Point defects in crystals that contain oxygen: maximum gap near the Fermi level, maximum atomic spin moment and defect formation energy

The table lists the maximum gap near the Fermi level, maximum atomic spin moment and defect formation energy of 8 point defects in crystals that contain oxygen. All values were calculated with r2SCAN in VASP.

```
crystal    crystal structure                        defect  max. gap near the Fermi level (eV)  max. spin moment of an atom (μB)  defect formation energy (eV)
YNbO4                   P2_1  Nb vacancy, cell of 23 atoms                               1.819                              0.56                        15.047
AlGaIn2O6              P-6m2  In vacancy, cell of 29 atoms                               2.330                              0.35                         9.751
HfGeO4                  Cmmm  Ge vacancy, cell of 23 atoms                               2.842                              0.94                        11.345
SiGeO4                  Cmmm  Ge vacancy, cell of 23 atoms                               3.400                              0.58                        11.608
TaAgO3                  R-3c  Ta vacancy, cell of 39 atoms                               1.757                              0.36                        14.505
Ba2CuO2F                R-3m  Ba vacancy, cell of 41 atoms                               2.666                              0.25                         6.604
Sr2ZrTiO6               I4/m  Sr vacancy, cell of 29 atoms                               2.960                              0.15                         9.620
LuVO4               I4_1/amd   V vacancy, cell of 35 atoms                               1.468                              0.96                        17.174
```

The V vacancy in LuVO4 has the highest defect formation energy in the table, at 17.174 eV. The Ba vacancy in Ba2CuO2F has the lowest, at 6.604 eV. Sorting by defect formation energy roughly sorts by maximum atomic spin moment in the same direction. The match is not exact. The Nb vacancy in YNbO4 has a higher defect formation energy than the Ge vacancy in HfGeO4, at 15.047 eV against 11.345 eV. Yet its maximum atomic spin moment is smaller, at 0.56 μB against 0.94 μB. Defect energies refer to neutral defects. The reference for added or removed atoms is the pure elements.